For 9 crystals of space group P4/mmm I calculated the band gaps with HSEsol, using VASP, and collected the results in the table below. The crystal structures were relaxed beforehand with PBEsol, not with the method used for these values. Unlike the other columns, the mean atomic mass is simply worked out from the formula. Bear in mind that some of these crystals exist only on paper, and calculations of this kind cannot tell whether all of them can be made.

<table>
<tr><th>crystal</th><th>band gap (eV)</th><th>mean atomic mass (u)</th></tr>
<tr><td>YHF2</td><td>5.43</td><td>31.98</td></tr>
<tr><td>CsNaPb2Br6</td><td>2.16</td><td>104.97</td></tr>
<tr><td>CaZrAl2O6</td><td>3.09</td><td>28.13</td></tr>
<tr><td>PbSnS2</td><td>0.26</td><td>97.51</td></tr>
<tr><td>Tl2IBr</td><td>2.10</td><td>153.89</td></tr>
<tr><td>SrLi4Se2I2</td><td>2.97</td><td>58.57</td></tr>
<tr><td>CsNaF2</td><td>5.78</td><td>48.47</td></tr>
<tr><td>BaZrAl2O6</td><td>3.01</td><td>37.85</td></tr>
<tr><td>SrZrAl2O6</td><td>3.05</td><td>32.88</td></tr>
</table>

- If you sort by band gap, CsNaF2 comes out on top with 5.78 eV and PbSnS2 at the bottom with 0.26 eV.
- On the whole, band gap and mean atomic mass move in opposite directions here. Where the band gap is larger, the mean atomic mass is usually lower.
- For CsNaF2 and CaZrAl2O6, the band gap is 5.78 eV and 3.09 eV, and the mean atomic mass is 48.47 u and 28.13 u. Here the crystal with the larger band gap has the higher mean atomic mass, against the tendency.
- Take CaZrAl2O6 3.09 eV, SrZrAl2O6 3.05 eV, BaZrAl2O6 3.01 eV. Only one element changes, moving down the periodic table, and the band gap goes down at each step.